# Table of density of states near the Fermi level and change in volume per atom: point defects in crystals that contain silver

The table below lists the density of states near the Fermi level and change in volume per atom of 13 point defects in crystals that contain silver, as calculated with r2SCAN in the unnamed code.

| crystal | crystal structure | defect | DOS within 0.4 eV of the Fermi level (states/eV per atom) | change in volume (%) |
|---|---|---|---|---|
| Ag3Au | I4/mmm | Hg-doped, cell of 32 atoms | 0.3 | 0.65 |
| NaAg2 | P6/mmm | In-doped, cell of 27 atoms | 0.3 | 1.14 |
| CuAg11Sn4 | Fmm2 | Ga-doped, cell of 32 atoms | 0.3 | -1.22 |
| ZnAg6Si | Pmm2 | Li-doped, cell of 32 atoms | 0.3 | 0.44 |
| Cu5AgSn2 | Pmm2 | 12.5% Cd | 0.3 | -0.54 |
| In2Ag9Sn | P2/m | Mg-doped, cell of 24 atoms | 0.3 | 0.51 |
| YMgAg | P-62m | Cu-doped, cell of 27 atoms | 0.8 | -1.02 |
| CuAg2Pd3Sn2 | Pmm2 | 25% As | 0.4 | -1.13 |
| Al2CuAg | P-6m2 | 11.1% In | 0.3 | 2.02 |
| In4CuAg | I422 | 25% Mg | 0.4 | 0.93 |
| Ag2HgSnTe2Se2 | Fmm2 | Ga-doped, cell of 32 atoms | 0.2 | -1.83 |
| LiAg2Sn | Heusler | In-doped, cell of 32 atoms | 0.2 | -0.37 |
| Ag5HgSn2 | Pm | 5% Pb | 0.3 | 3.99 |

In this table, density of states near the Fermi level and change in volume per atom show no clear relation to each other.